The table below lists the maximum zone-centre phonon frequency without LO shift, minimum optical phonon frequency, mean nearest-neighbour distance and density of 10 crystals that contain titanium, all calculated with MACE-MPA-0 in MACE.

| crystal | structure | max. phonon at Γ, no LO shift (cm⁻¹) | min. optical phonon at Γ (cm⁻¹) | mean nearest-neighbour distance (Å) | density (g/cm³) |
|---|---|---|---|---|---|
| TiVC | P4/nmm | 620.3 | 191.0 | 2.0344 | 5.31 |
| ZrTi2N3 | Immm | 542.8 | 138.4 | 2.1437 | 6.00 |
| TiVO4 | Pnc2 | 715.0 | −145.2 | 1.8774 | 4.30 |
| TiNbO4 | P2_1/c | 575.2 | −63.8 | 2.0131 | 4.90 |
| Ti12In2TlSn | P-6m2 | 190.2 | 65.9 | 2.9146 | 6.45 |
| Ba2SrTi3O9 | P-3m1 | 743.2 | −199.1 | 2.1636 | 5.61 |
| TiCO4 | I4_1/amd | 958.7 | 124.0 | 1.5070 | 3.95 |
| TiAl2Ru | Heusler | 330.8 | 112.6 | 2.6752 | 5.71 |
| Ti3Al2Cu | P2/m | 316.2 | 107.7 | 2.7349 | 4.63 |
| Ba2TiNbO6 | Fm-3m | 607.6 | 115.2 | 2.2102 | 6.16 |

Crystals with a higher density mostly show a larger mean nearest-neighbour distance as well, with some exceptions. This does not hold for ZrTi2N3 and Ti3Al2Cu. The density of ZrTi2N3 is higher (6.00 g/cm³ against 4.63 g/cm³), but its mean nearest-neighbour distance of 2.1437 Å is smaller than the 2.7349 Å of Ti3Al2Cu. Of all the entries, Ti12In2TlSn comes out with the highest density (6.45 g/cm³) and TiCO4 with the lowest density (3.95 g/cm³).

As is usual, the table gives imaginary phonon frequencies as negative values. Any structure with such a value is not stable in this form.